For 12 crystals that contain yttrium, the minimum direct gaps were calculated with rev-vdW-DF2 using VASP, and the results are collected in the table below. Structural relaxation was done beforehand, with PBE. No calculation was needed for the mean atomic mass, which is obtained from the formula.

| crystal | structure | mean atomic mass (u) | minimum direct gap (eV) |
|---|---|---|---|
| Y2Sc3AlN6 | Cm | 35.31 | 0.728 |
| YAlN2 | C2/m | 35.98 | 2.007 |
| Y2Sc3GaN6 | Cm | 38.87 | 0.827 |
| YScGa4N6 | Cm | 41.40 | 2.602 |
| Y2Sc3InN6 | Cm | 42.63 | 0.897 |
| YAl2In2N5 | Cm | 44.25 | 1.309 |
| YSc2In2N5 | Immm | 47.85 | 1.001 |
| LaYO3 | P-3m1 | 55.16 | 3.674 |
| YTaO4 | C2/c | 55.64 | 4.231 |
| YTaO4 | P2/c | 55.64 | 4.381 |
| YTaO4 | P-4m2 | 55.64 | 2.781 |
| LaLuY2O6 | P3m1 | 58.77 | 4.129 |

At the top of the range for minimum direct gap is YTaO4 (P2/c), with 4.381 eV. At the bottom is Y2Sc3AlN6, with 0.728 eV. The mean atomic mass and the minimum direct gap broadly move together. A crystal with a higher mean atomic mass will usually have a larger minimum direct gap, though not always. Compare Y2Sc3InN6 with YAlN2: Y2Sc3InN6 has the higher mean atomic mass (42.63 u against 35.98 u) but the smaller minimum direct gap (0.897 eV against 2.007 eV). Averaged over the 5 crystals that contain oxygen, the minimum direct gap is 3.839 eV. The remaining crystals average 1.339 eV. The minimum direct gap increases steadily along the series Y2Sc3AlN6 0.728 eV, Y2Sc3GaN6 0.827 eV, Y2Sc3InN6 0.897 eV, in which a single element is replaced by the next one down its group. These results do not show whether each crystal can be made, and a number of them are purely hypothetical.